Results for crystals that contain gallium: minimum direct gaps

The following table holds calculated values of the minimum direct gaps for 12 crystals that contain gallium. The calculations were done with r2SCAN in VASP. All structures used here had first been relaxed with PBE. The mean atomic mass is not a result of the calculations but follows directly from the formula.

```
crystal	structure	mean atomic mass (u)	minimum direct gap (eV)
GaAlSb2	P3m1	85.06	0.37
AlGaSbAs	P3m1	73.35	0.59
GaInP2	P3m1	61.62	0.96
AlGaPN	Pmc2_1	35.42	1.24
Al2Ga2As3P	Cm	56.14	1.30
K3GaTe3	P2_1/c	81.40	2.02
YSc2Ga2N5	R-3m	38.83	2.05
Sc2GaN3	Immm	33.61	2.14
Sc2Al3GaN6	C2/m	27.05	2.25
Ga2SiGeO7	Cm	32.01	3.12
MgZnGa4O8	F-43m	35.47	3.35
AlGa3O6	R3	33.21	3.87
```

The largest minimum direct gap in the table is found for AlGa3O6 (3.87 eV), and the smallest for GaAlSb2 (0.37 eV). Where the minimum direct gap is larger, the mean atomic mass is mostly lower.

Against this tendency, K3GaTe3 has a larger minimum direct gap than GaInP2 (2.02 eV against 0.96 eV) and still a higher mean atomic mass (81.40 u against 61.62 u). A further exception is found for YSc2Ga2N5 and AlGaPN: YSc2Ga2N5 has the larger minimum direct gap (2.05 eV against 1.24 eV), yet its mean atomic mass is higher than that of AlGaPN (38.83 u against 35.42 u). Averaged over the 3 crystals that contain oxygen, the minimum direct gap comes to 3.45 eV. The other crystals give a mean of 1.44 eV. K3GaTe3 and YSc2Ga2N5 have nearly the same minimum direct gap (2.02 eV and 2.05 eV), but clearly different mean atomic masses: 81.40 u and 38.83 u.